### Density, mean nearest-neighbour distance and density of states near the Fermi level for a set of crystals that contain tantalum

In the table below, 15 crystals that contain tantalum are listed together with their density, mean nearest-neighbour distance and density of states near the Fermi level, which were calculated with r2SCAN using VASP 6.6.1. The values of the mean atomic mass follow directly from the chemical formula and are not calculated results.

```
crystal                    mean atomic mass (u)  density (g/cm³)  mean nearest-neighbour distance (Å)  DOS within 0.2 eV of the Fermi level (states/eV per atom)
TiTa2Mo2C5 (I4/mmm)                       66.17           10.308                                 2.15                                                        0.4
Ta3NbC5 (Cm)                              77.31           10.599                                 2.15                                                        0.4
CaTaO3 (cubic perovskite)                 53.80            6.989                                 2.16                                                        0.2
Hf3Ta3C2N (P3)                           124.04           14.084                                 2.20                                                        0.6
Ta3W2N5 (Amm2)                            98.06           15.394                                 2.21                                                        0.3
HfTa2CN2 (P3m1)                           96.74           14.406                                 2.21                                                        0.4
TaVSiC (R3m)                              68.00            8.806                                 2.22                                                        0.9
TaW2MoP4 (Amm2)                           96.06           10.796                                 2.47                                                        0.4
TiTaVGe3 (Imm2)                           82.94            8.126                                 2.54                                                        0.7
TaPdGe (P4/nmm)                          120.00           11.815                                 2.62                                                        0.6
TaIr2 (P6_422)                           188.46           19.977                                 2.68                                                        0.9
TaAl2Ni (I4/mmm)                          73.40            8.392                                 2.73                                                        0.8
TaPt2Mo (Pmm2)                           166.77           17.664                                 2.77                                                        0.4
ZrTaZnPt (P4mm)                          133.16           12.717                                 2.80                                                        0.8
HfTa2NbMo4 (P4/mmm)                      127.14           12.434                                 2.80                                                        0.9
```

Of the crystals listed, TaIr2 has the highest density, at 19.977 g/cm³, and CaTaO3 the lowest, at 6.989 g/cm³. A higher mean atomic mass tends to go with a higher density in this table. An exception is found in TiTaVGe3 and TiTa2Mo2C5: TiTaVGe3 has the higher mean atomic mass of the two (82.94 u against 66.17 u), yet its density is lower than that of TiTa2Mo2C5 (8.126 g/cm³ against 10.308 g/cm³). Because density is the mean atomic mass divided by the volume per atom, the smaller density of TiTaVGe3 relative to TiTa2Mo2C5 is explained by the room its atoms take up. Its volume per atom is 16.95 Å³, compared with 10.66 Å³ for TiTa2Mo2C5, which more than offsets its heavier atoms. Another deviation is observed for ZrTaZnPt relative to Ta3W2N5. The mean atomic mass of ZrTaZnPt is higher (133.16 u versus 98.06 u), whereas the density of ZrTaZnPt, at 12.717 g/cm³, is lower than that of Ta3W2N5, at 15.394 g/cm³. Heavier atoms would by themselves give ZrTaZnPt the higher density. The volume per atom of ZrTaZnPt, 17.39 Å³, is however sufficiently above that of Ta3W2N5, 10.58 Å³, that ZrTaZnPt is the less dense crystal, as follows from density being mean atomic mass divided by volume per atom.

No statement on whether all of these crystals can be made follows from calculations of this kind, and some of them exist only on paper.